Point defects in crystals that contain tin: outward shift of the neighbours, maximum shift of a host atom and defect formation energy

We calculate the outward shift of the neighbours, maximum shift of a host atom and defect formation energy of 7 point defects in crystals that contain tin with PET-MAD-S 1.6 in UPET and collect the values in the table below.

```
crystal     crystal structure                                                defect  mean outward shift of neighbours (Å)  max. shift of a host atom (Å)  defect formation energy (eV)
Si6GeSn3C2                 P3            Si vacancy (site 2 of 2), cell of 35 atoms                                   0.4                           0.49                         2.986
Nb3Sn                   Pm-3n                          Nb vacancy, cell of 31 atoms                                   0.0                           0.10                         2.354
Si2Sn                    P3m1            Sn vacancy (site 2 of 2), cell of 23 atoms                                  -0.8                           2.75                         1.815
Si5GeSnC5                  Cm            Si vacancy (site 5 of 5), cell of 35 atoms                                   0.0                           1.85                         0.794
GeSnSeS                   R3m                          Sn vacancy, cell of 27 atoms                                   0.1                           0.28                         0.547
HfSnTe4                  Imma  Te vacancy (next to 1 Hf and 2 Sn), cell of 23 atoms                                   0.3                           0.40                         0.528
Au5Sn                     R32  Au vacancy (next to 9 Au and 3 Sn), cell of 23 atoms                                  -0.1                           0.11                         0.202
```

The outward shift of the neighbours peaks at 0.4 Å for the Si vacancy in Si6GeSn3C2 and bottoms out at -0.8 Å for the Sn vacancy in Si2Sn. The table reveals no clear link between the defect formation energy and the outward shift of the neighbours. The defect energies are for neutral defects, with atoms exchanged with the pure elements.